**Table of volume per atom, shear modulus and elastic constant C44 for crystals of space group P-3m1**

This table contains volume per atom, shear modulus and elastic constant C44 of 15 crystals of space group P-3m1, computed at the r2SCAN level with the unnamed code.

```
crystal     volume per atom (Å³)  shear modulus (GPa)  C44 (GPa)
VWC2                         9.9               215.06        253
Ba3ZrTi2O9                  13.4               110.88        108
Sr3Ti2RuO9                  12.0               108.04        113
Ba3ZrHf2O9                  14.7               106.20        114
Ba3ZrPb2O9                  15.4                79.79         84
Mg2GeO4                     11.0                68.44         69
SiGe5                       22.3                58.59         53
Ge3SeS2                     20.5                51.21         69
NiPdSn2                     18.5                43.20         73
SrCa2F6                     14.3                39.35         47
CuPdSn2                     19.3                34.99         62
SiSn5                       32.6                28.43         24
Mg3As2                      21.2                26.35         27
K3NaS2O8                    14.5                23.46         20
CsScMo2O8                   19.9                19.28         17
```

VWC2 shows the highest shear modulus of the table and CsScMo2O8 the lowest. In general, the elastic constant C44 is higher where the shear modulus is higher.

One exception is given by Ba3ZrTi2O9 and Ba3ZrHf2O9, with values of shear modulus of 110.88 GPa and 106.20 GPa and values of elastic constant C44 of 108 GPa and 114 GPa. Here the crystal with the higher shear modulus, Ba3ZrTi2O9, has the lower elastic constant C44. Another exception is found for SiGe5 and NiPdSn2. Although SiGe5 has the higher shear modulus (58.59 GPa against 43.20 GPa), its elastic constant C44 of 53 GPa is lower than that of NiPdSn2 (73 GPa).